Listed below are the change in volume per atom and distance to the site's neighbours of 13 point defects in crystals that contain molybdenum. All values were calculated with SevenNet-0 in SevenNet.

| crystal | crystal structure | defect | change in volume (%) | mean distance to neighbours (Å) |
|---|---|---|---|---|
| Ru4Mo | P-6m2 | 12.5% Co | -1.8 | 2.660 |
| MoSi2 | Fmmm | V-doped, +0.75% biaxial strain in the (110) plane, cell of 27 atoms | -0.6 | 2.598 |
| GaMo4S8 | F-43m | W-doped, cell of 26 atoms | 0.0 | 2.587 |
| WMoSi3Ge | Cm | 25% As | 0.1 | 2.685 |
| SrMoO4 | I4_1/a | W-doped, cell of 24 atoms | 0.1 | 1.825 |
| Al2WMo5 | P-4m2 | Ti-doped, cell of 32 atoms | 0.1 | 2.904 |
| HfMoC | P3m1 | Zr-doped, cell of 27 atoms | 0.2 | 2.299 |
| WMoSi2Ge2 | Cmmm | Sb-doped, cell of 36 atoms | 1.2 | 2.759 |
| NbAl10Mo | P312 | In-doped, cell of 36 atoms | 1.3 | 2.894 |
| WMoO6 | P4mm | 8.33% N | 1.4 | 1.763 |
| W3Mo5N8 | P-6m2 | 4.17% S | 1.6 | 2.326 |
| NbCo6Mo | P-6m2 | Pt-doped, cell of 24 atoms | 2.2 | 2.623 |
| Mo2Si3Ge | Amm2 | 16.7% In | 4.8 | 2.766 |

- Mo2Si3Ge with 16.7% In has the largest change in volume per atom in the table (4.8 %), and Ru4Mo with 12.5% Co has the smallest change in volume per atom (-1.8 %).
- For these crystals, change in volume per atom and distance to the site's neighbours are not clearly related.
- Averaged over the 3 crystals that contain germanium, the change in volume per atom is 2.0 %. The remaining crystals average 0.5 %.